## Computed gap between filled and empty levels and defect formation energy of point defects in crystals that contain tin

The table below lists the gap between filled and empty levels and defect formation energy of 11 point defects in crystals that contain tin, calculated with PBE in CP2K.

| crystal | crystal structure | defect | gap between filled and empty levels (eV) | defect formation energy (eV) |
|---|---|---|---|---|
| SnSiO4 | Cmmm | Sn-on-Si antisite, cell of 24 atoms | 1.836 | 3.887 |
| GeSnO4 | Pnc2 | Ge-on-Sn antisite, cell of 24 atoms | 0.445 | -0.005 |
| HfSnO4 | Cmmm | Hf-on-Sn antisite, +1.6% biaxial strain in the (100) plane, cell of 24 atoms | 2.112 | -6.282 |
| Si2GeSn | P-4m2 | Li interstitial, cell of 33 atoms | 0.000 | 0.199 |
| Hf2SiSnO8 | I-4m2 | Hf vacancy (8-fold site), cell of 23 atoms | 0.849 | 17.435 |
| SiSn7 | P-43m | Sn vacancy (next to 1 Si and 3 Sn), cell of 31 atoms | 0.000 | 1.495 |
| CdSnF6 | R-3 | Cu interstitial, cell of 33 atoms | 0.000 | 2.007 |
| Si6Ge7Sn | R3m | Li interstitial, cell of 43 atoms | 0.000 | 0.375 |
| Si4Ge7Sn | P3m1 | Si-on-Ge antisite (site 4 of 7), cell of 48 atoms | 0.000 | 0.031 |
| SiGeSn2O8 | Cmm2 | O vacancy (site 1 of 4), cell of 23 atoms | 1.841 | 3.432 |
| Zn2GeSnO6 | R3 | Li interstitial, cell of 41 atoms | 0.000 | -0.676 |

Comparing the gap between filled and empty levels with the defect formation energy, there is no clear relation between them for this set of crystals. The defect formation energy ranges from -6.282 eV for the Hf-on-Sn antisite in HfSnO4 to 17.435 eV for the Hf vacancy in Hf2SiSnO8.